Computed net spin moment per atom and density of states near the Fermi level: films that contain rhodium

LDA calculations in VASP 6.6.1 give the net spin moment per atom and density of states near the Fermi level shown below for 6 films that contain rhodium. All crystal structures had been relaxed with PBEsol before these calculations.

```
crystal       crystal structure                    film  net moment per atom (μB)  DOS within 0.2 eV of the Fermi level (states/eV per atom)
Nb2CoRh(110)                  –  8 Å, Co at the surface                      0.00                                                        1.6
Ni2Rh3(001)                   –  9 Å, Ni at the surface                      0.32                                                        1.7
MnRh2Sn(110)            Heusler                   8.8 Å                      1.08                                                        0.6
CoRh(11-20)             WC type                   9.2 Å                      1.17                                                        1.7
Co2Rh(001)                 Immm                  15.4 Å                      1.18                                                        1.7
FeRh(110)             CsCl type                   6.3 Å                      2.06                                                        1.1
```

Averaged over the 3 crystals that contain cobalt, the density of states near the Fermi level is 1.7 states/eV per atom. For the rest it is 1.1 states/eV per atom. No clear link between the density of states near the Fermi level and the net spin moment per atom appears here.